For 10 films with (11-20) faces, GPAW 26.7.0 calculations at the PBEsol level give the mean nearest-neighbour distance and electron affinity shown below.

```
crystal,crystal structure,film,mean nearest-neighbour distance (Å),electron affinity (eV)
InBAs2(11-20),P3m1,7.5 Å,2.1951,4.300
Al2BAs3(11-20),P3m1,5.7 Å,2.2118,4.436
GaInS3(11-20),R3c,9.5 Å,2.3406,5.386
LiAgCl2(11-20),R3m,8.0 Å,2.3611,3.752
LiNbS2(11-20),P6_3/mmc,6.7 Å,2.4145,3.934
Mg3Se2S(11-20),P3m1,4.1 Å,2.4284,3.338
GaIn2SbAs2(11-20),P3m1,8.6 Å,2.5751,3.963
SrAl2GaAs(11-20),P3m1,4.2 Å,2.6378,3.332
CaCd2As2(11-20),P-3m1,8.7 Å,2.7209,3.825
Pb2SeS(11-20),R-3m,4.2 Å,2.7237,3.223
```

As electron affinity rises, mean nearest-neighbour distance mostly falls. GaIn2SbAs2(11-20) and LiAgCl2(11-20) break the pattern. The electron affinity of GaIn2SbAs2(11-20) is larger (3.963 eV against 3.752 eV), but its mean nearest-neighbour distance is larger (2.5751 Å against 2.3611 Å). The mean nearest-neighbour distance is largest for Pb2SeS(11-20), at 2.7237 Å, and smallest for InBAs2(11-20), at 2.1951 Å.